Tabulated are calculated band gap, ionisation energy and electron affinity (PBE, VASP) for 15 films with (11-20) faces.

```
crystal           crystal structure                    film  band gap (eV)  ionisation energy (eV)  electron affinity (eV)
InAs(11-20)                wurtzite                   6.5 Å          1.072                   5.203                   4.131
InAlN2(11-20)                  P3m1                   6.7 Å          1.103                   5.412                   4.309
Al2InN3(11-20)                 P3m1                   9.8 Å          1.118                   5.206                   4.088
CdHgTeSe(11-20)                   –  9 Å, Te at the surface          1.163                   5.368                   4.205
ZnSiN2(11-20)                  P3m1                   6.1 Å          1.266                   5.377                   4.111
ZnHgTeS(11-20)                 P3m1                   6.5 Å          1.390                   5.631                   4.240
AlGaInP3(11-20)                P3m1                   8.0 Å          1.423                   5.468                   4.045
GaInSbP(11-20)                  R3m                   4.3 Å          1.535                   5.204                   3.670
AlB3N4(11-20)                  P3m1                   4.1 Å          1.707                   5.245                   3.537
LaCuO2(11-20)                  R-3m                   5.8 Å          1.733                   3.306                   1.573
SiSn(11-20)                    R-3m         4.2 Å, H-capped          1.738                   5.062                   3.324
AlInAs2(11-20)                  R3m                   4.2 Å          1.755                   5.377                   3.622
ZnCd2SeS2(11-20)               P3m1                   4.1 Å          2.187                   5.983                   3.796
NaLaSeO(11-20)                  R3m                   8.0 Å          2.350                   4.632                   2.282
ScGaO3(11-20)                   R-3                   7.8 Å          3.027                   6.559                   3.531
```

A larger band gap tends to go with a smaller electron affinity. Compared with Al2InN3(11-20), ZnHgTeS(11-20) has a larger band gap, 1.390 eV against 1.118 eV, but a larger electron affinity, 4.240 eV against 4.088 eV. ZnCd2SeS2(11-20) and AlB3N4(11-20) also deviate, since ZnCd2SeS2(11-20) has the larger band gap (2.187 eV vs. 1.707 eV) but the larger electron affinity (3.796 eV vs. 3.537 eV).